The table below lists the formation energy, elastic constant C11, shear modulus and density of states near the Fermi level of 7 crystals that contain zirconium, calculated with LDA in SIESTA.

| crystal | formation energy (eV/atom) | C11 (GPa) | shear modulus (GPa) | DOS within 0.2 eV of the Fermi level (states/eV per atom) |
|---|---|---|---|---|
| ZrMoN2 (P-6m2) | -1.494 | 499.4 | 139.8 | 0.56 |
| ZrAg (P4/nmm) | -0.171 | 181.2 | 58.3 | 0.55 |
| ZrZnAg2 (Heusler) | -0.174 | 163.3 | 37.4 | 0.33 |
| Zr3HfN4 (Pm-3m) | -2.411 | 637.7 | 169.4 | 0.31 |
| ZrHf3N4 (Pm-3m) | -2.438 | 683.3 | 179.7 | 0.30 |
| ZrTaC2 (P4/mmm) | -0.856 | 574.8 | 217.5 | 0.28 |
| Zr2CN (P4/mmm) | -1.748 | 512.4 | 192.4 | 0.25 |

The highest elastic constant C11 in the table belongs to ZrHf3N4 (683.3 GPa), whereas the lowest elastic constant C11 is found for ZrZnAg2 (163.3 GPa). The formation energy and the elastic constant C11 show a broad tendency to run in opposite directions. Crystals with a higher formation energy mostly have a lower elastic constant C11. Against this tendency, ZrAg has a higher formation energy than ZrZnAg2 (-0.171 eV/atom and -0.174 eV/atom) but a higher elastic constant C11 (181.2 GPa and 163.3 GPa). Separating out the 4 crystals that contain nitrogen gives a mean elastic constant C11 of 583.2 GPa for this subset and 306.4 GPa for the others.